For 10 films that contain antimony, the surface energy, ionisation energy, band gap and electron affinity given below were calculated with r2SCAN using VASP.

```
crystal             crystal structure    film  surface energy (J/m²)  ionisation energy (eV)  band gap (eV)  electron affinity (eV)
AlBSbN(11-20)                    P3m1   3.4 Å                    0.2                   5.038           2.03                    3.01
KAgSb2S4(100)                      C2  10.2 Å                    0.2                   5.130           1.67                    3.46
GaIn4Sb3As2(010)                   Cm   8.9 Å                    0.4                   4.886           1.12                    3.76
In3SbAsP(010)                      Cm   8.9 Å                    0.5                   5.107           1.28                    3.83
AlGa4Sb2As3(11-20)                R3m   8.3 Å                    0.6                   5.077           1.12                    3.96
AgSbSe(010)                      Pnma   6.4 Å                    0.3                   5.110           0.98                    4.13
AlIn4Sb5(010)                      Cm   6.9 Å                    0.5                   4.881           0.43                    4.45
BSb(110)                  zinc blende   9.2 Å                    1.3                   4.862           0.32                    4.54
B3SbAs2(010)                     Imm2  10.5 Å                    1.6                   4.851           0.20                    4.65
Al2InSb3(010)                    Imm2   6.7 Å                    0.7                   4.990           0.22                    4.77
```

A larger band gap tends to go with a smaller electron affinity, although not in every case. In3SbAsP(010) has a larger band gap than GaIn4Sb3As2(010) (1.28 eV against 1.12 eV), yet its electron affinity is larger, at 3.83 eV against 3.76 eV.